## Density and volume per atom across crystals that contain gallium

We now look at 9 crystals that contain gallium. Their density and volume per atom, as given below, come from PBE calculations carried out in VASP. The mean atomic mass is simply worked out from the formula, so it is not a result of the calculations. One known feature of PBE is that its volumes are usually slightly larger than measured. The densities are therefore slightly too low.

| crystal | structure | density (g/cm³) | volume per atom (Å³) | mean atomic mass (u) |
|---|---|---|---|---|
| AlGa3P4 | Amm2 | 3.581 | 20.87 | 45.01 |
| Ga2Tl | P6_3/mmc | 8.033 | 23.69 | 114.61 |
| Ga2Ge3O | P4mm | 5.696 | 18.14 | 62.22 |
| Ga3B2As | P6/mmm | 5.462 | 15.49 | 50.95 |
| Ga2GeSe2 | R-3m | 5.413 | 22.70 | 74.00 |
| GaIn2As3 | Cmmm | 6.123 | 23.69 | 87.35 |
| Ga2SnO2 | I4/mmm | 5.715 | 16.86 | 58.03 |
| GaSb | Immm | 6.655 | 23.89 | 95.74 |
| GaBBi2 | P-4m2 | 7.653 | 27.04 | 124.62 |

For the volume per atom, the two extremes are GaBBi2, at 27.04 Å³, and Ga3B2As, at 15.49 Å³. There is a general tendency for the mean atomic mass to be higher in crystals whose volume per atom is larger. Not every pair follows this. Although AlGa3P4 has a larger volume per atom than Ga2SnO2 (20.87 Å³ against 16.86 Å³), its mean atomic mass is lower (45.01 u against 58.03 u).